**Calculated work function and density of states near the Fermi level of films with (11-20) faces**

Below are 16 films with (11-20) faces with their work function and density of states near the Fermi level. The values come from LDA calculations run in GPAW. Before these calculations, the structures had been relaxed with PBE.

```
crystal          crystal structure                    film  work function (eV)  DOS within 0.2 eV of the Fermi level (states/eV per atom)
Na6SiTe(11-20)               P-6m2                   8.0 Å                3.06                                                        0.4
NbN(11-20)                 WC type                   4.4 Å                4.11                                                        0.9
Ge2PbC(11-20)                P-6m2                   7.9 Å                4.21                                                        0.4
Mo5Si2C3(11-20)                  –  7 Å, Si at the surface                4.99                                                        0.6
AlCo(11-20)                   R-3m                   6.8 Å                4.32                                                        1.1
TiNiSi4(11-20)                R-3m                   7.3 Å                4.76                                                        0.5
PdTe(11-20)              NiAs type                   4.2 Å                4.58                                                        1.2
FeCo(11-20)                   R-3m                   6.3 Å                3.87                                                        1.3
CuPt(11-20)                   R-3m                   4.1 Å                5.25                                                        1.3
TiMoC(11-20)                  P3m1                   7.5 Å                3.83                                                        0.8
Ir(11-20)                      hcp                   8.3 Å                5.41                                                        1.2
TiMnSb2(11-20)               P-3m1                   8.0 Å                4.65                                                        0.8
Cu2TeSe(11-20)               P-6m2                  10.1 Å                5.30                                                        0.6
Bi(11-20)                     R-3m                  13.7 Å                4.34                                                        0.3
CoAg(11-20)                WC type                   5.4 Å                4.61                                                        1.4
Al4AuPd(11-20)                R-3m                   6.4 Å                4.73                                                        0.5
```

Sorted by work function, the crystals show no orderly pattern in their densities of states near the Fermi level. With 4.65 eV and 4.61 eV, TiMnSb2(11-20) and CoAg(11-20) have almost equal work functions. Their densities of states near the Fermi level, 0.8 states/eV per atom and 1.4 states/eV per atom, are clearly apart.